Calculations with SevenNet-0+D3(BJ), run in SevenNet 0.13.0, supply the distance to the site's neighbours, change in volume per atom and substitution energy of the 9 fluorine-doped crystals in the table.

```
crystal   crystal structure                                                             defect  mean distance to neighbours (Å)  change in volume (%)  substitution energy (eV)
LaClO                P4/nmm                                          F-doped, cell of 24 atoms                             3.43                  -1.1                    -1.107
Y2O3                  P-3m1  F-doped, +1% biaxial strain in the (0001) plane, cell of 30 atoms                             2.67                   0.4                     0.472
La5YO9                   Cm                                          F-doped, cell of 30 atoms                             2.48                   0.8                    -0.169
Al2SiO5                Pnma                                          F-doped, cell of 32 atoms                             1.77                   1.0                     1.939
MgZnO2                P-6m2                                          F-doped, cell of 32 atoms                             2.18                   1.3                     0.522
CaSeO4               I4_1/a                                          F-doped, cell of 24 atoms                             2.24                   1.9                    -0.934
HfO2              CdI2 type                                          F-doped, cell of 27 atoms                             2.32                   2.1                     0.788
MgSiO3                 C2/m                                          F-doped, cell of 30 atoms                             1.83                   2.3                     1.841
ZnCdSiO4         I2_12_12_1                                          F-doped, cell of 28 atoms                             1.70                   2.7                     0.130
```

F-doped ZnCdSiO4 has the largest change in volume per atom in the table, 2.7 %, and F-doped LaClO the smallest, -1.1 %. The change in volume per atom and the distance to the site's neighbours mostly move in opposite directions in this table. F-doped HfO2 and F-doped Al2SiO5 run against this trend: F-doped HfO2 has the larger change in volume per atom (2.1 % against 1.0 %), yet its distance to the site's neighbours is larger, 2.32 Å against 1.77 Å.

The calculations treat the defects as neutral and take the pure elements as the source and sink of exchanged atoms.